This table gives the effective electron mass, formation energy and lattice parameter c of 6 crystals of space group R3c that contain oxygen. Every value was computed with r2SCAN using GPAW.

```
crystal  electron mass (mₑ)  formation energy (eV/atom)  c (Å)
HfZnO3                  0.4                      -2.862  14.34
ScInO3                  0.4                      -2.811  14.47
AlBiO3                  0.4                      -2.236  13.41
TiRuO3                  1.4                      -2.214  14.95
MnGeO3                  0.2                      -1.777  12.97
ZnGeO3                  0.2                      -1.691  13.05
```

Across the table, lattice parameter c mostly increases along with effective electron mass, so a larger effective electron mass tends to mean a larger lattice parameter c. At 14.95 Å, the lattice parameter c of TiRuO3 is the largest listed. MnGeO3 sits at the other end with 12.97 Å.